### Calculated minimum optical phonon frequency, maximum zone-centre phonon frequency without LO shift and formation energy of crystals of four elements

The table below lists the minimum optical phonon frequency, maximum zone-centre phonon frequency without LO shift and formation energy of 7 crystals of four elements. All values were calculated with PBE in CP2K.

```
crystal,structure,min. optical phonon at Γ (cm⁻¹),"max. phonon at Γ, no LO shift (cm⁻¹)",formation energy (eV/atom)
GaInAsN,Pmm2,59.80,431,0.01
AlInAsP,Pmn2_1,42.94,394,-0.39
RbScZnN2,P-4m2,52.96,465,-0.61
HfZnCu2Se4,I-42m,37.53,228,-0.65
BaSrZr2Se6,P-6m2,-66.55,285,-1.57
Ba2HfTiS6,Fm-3m,-85.62,435,-1.80
CaTi2PbO6,I-42m,-162.51,773,-2.69
```

- Of all entries, GaInAsN shows the highest formation energy, at 0.01 eV/atom, while CaTi2PbO6 shows the lowest formation energy, at -2.69 eV/atom.
- Looking down the table, one sees that the formation energy mostly follows the minimum optical phonon frequency: crystals with a higher minimum optical phonon frequency usually have a higher formation energy.
- A comparison of RbScZnN2 with AlInAsP runs against this tendency: RbScZnN2 has a higher minimum optical phonon frequency (52.96 cm⁻¹ against 42.94 cm⁻¹), and yet its formation energy, -0.61 eV/atom, is lower than the -0.39 eV/atom of AlInAsP.

In the table above, negative phonon frequencies are used to denote imaginary frequencies. An imaginary frequency means that the structure is not stable in this form.